Outward shift of the neighbours and defect formation energy of point defects in crystals that contain selenium

For 15 point defects in crystals that contain selenium, we calculated the outward shift of the neighbours and defect formation energy with SevenNet-0 as implemented in SevenNet.

```
crystal     crystal structure                                                                        defect  mean outward shift of neighbours (Å)  defect formation energy (eV)
ZnSe                    I-4m2           Se vacancy, −1% biaxial strain in the (001) plane, cell of 31 atoms                                 −0.05                          3.56
TiSn3SeS7                   –                       Se-on-S antisite (site 3 of 5), sheet, cell of 36 atoms                                 −0.02                          0.08
Zn2Hg2SeS3               P3m1                           Hg vacancy (next to 1 S and 3 Se), cell of 31 atoms                                 −0.31                          0.65
ScSbTe2Se                   –                                    Se-on-Sb antisite, sheet, cell of 35 atoms                                  0.30                          0.92
Ca4Te3Se                Pm-3m                            Te-on-Ca antisite (next to 6 Te), cell of 32 atoms                                 −0.03                          3.86
SnPb4Se5                 R-3m                                    Pb vacancy (site 2 of 2), cell of 29 atoms                                  0.10                          1.13
Zn3SeS2                  P3m1                              S-on-Zn antisite (site 5 of 6), cell of 36 atoms                                  0.10                          2.98
MgSn2Se2S               P-3m1                                                   S vacancy, cell of 23 atoms                                 −0.11                          1.31
Pb6Te2Se3S               P3m1                              S-on-Se antisite (site 1 of 3), cell of 48 atoms                                 −0.06                          0.11
GaCuSiSe4                 I-4                                                  Si vacancy, cell of 34 atoms                                 −0.46                          2.00
Cd2HgSeS2                P3m1                    Hg-on-Cd antisite (next to 1 S and 3 Se), cell of 24 atoms                                  0.02                          0.92
Y4Te4SeS                 Imm2                             Se-on-Te antisite (5-fold site), cell of 30 atoms                                 −0.10                         −0.41
CdHg2Te2Se               P3m1                                                  Cd vacancy, cell of 23 atoms                                 −0.10                          1.68
CdPbSeS                   R3m                                                  Se vacancy, cell of 27 atoms                                  0.13                          1.23
RbAuSe                   Cmcm  Au-on-Se antisite, +1.6% biaxial strain in the (100) plane, cell of 24 atoms                                 −0.20                          1.93
```

We find no clear link between the outward shift of the neighbours and the defect formation energy in this set. Averaged over the 8 crystals that contain sulfur, the defect formation energy is 0.86 eV, against 2.15 eV for the rest. Across the table, the defect formation energy spans from −0.41 eV for the Se-on-Te antisite in Y4Te4SeS up to 3.86 eV for the Te-on-Ca antisite in Ca4Te3Se.